Listed below are 16 crystals of space group Cc that contain nitrogen with their minimum direct gap and lattice parameter c, as obtained from PBEsol calculations in VASP 6.6.1. Some of these crystals exist only on paper, and calculations of this kind do not show which of them can be made.

| crystal | minimum direct gap (eV) | c (Å) |
|---|---|---|
| HfSiN2O | 3.753 | 5.339 |
| AlB2N3 | 3.395 | 5.952 |
| ScAlGaN3 | 3.155 | 5.078 |
| HfSi3Ge2N8 | 2.992 | 5.929 |
| ZrSi3Ge2N8 | 2.918 | 5.938 |
| Si3Ge2SnN8 | 2.783 | 5.889 |
| TiGeN2O | 2.693 | 5.241 |
| AlGa2N3 | 2.470 | 5.459 |
| Hf2SiN4 | 2.374 | 5.691 |
| Hf2N2O | 2.332 | 5.787 |
| Zr2N2O | 2.000 | 5.829 |
| ZrSi2N4 | 1.909 | 5.710 |
| HfGe2N4 | 1.566 | 5.841 |
| Ti2SiN4 | 1.422 | 5.739 |
| Ge2SnN4 | 0.949 | 6.053 |
| BiSbN2O | 0.700 | 5.839 |

Of all entries, Ge2SnN4 has the largest lattice parameter c, 6.053 Å, and ScAlGaN3 the smallest lattice parameter c, 5.078 Å. No clear relation between minimum direct gap and lattice parameter c is seen in this table. Averaged over the 3 crystals that contain aluminium, the lattice parameter c is 5.496 Å. Over the others it is 5.756 Å.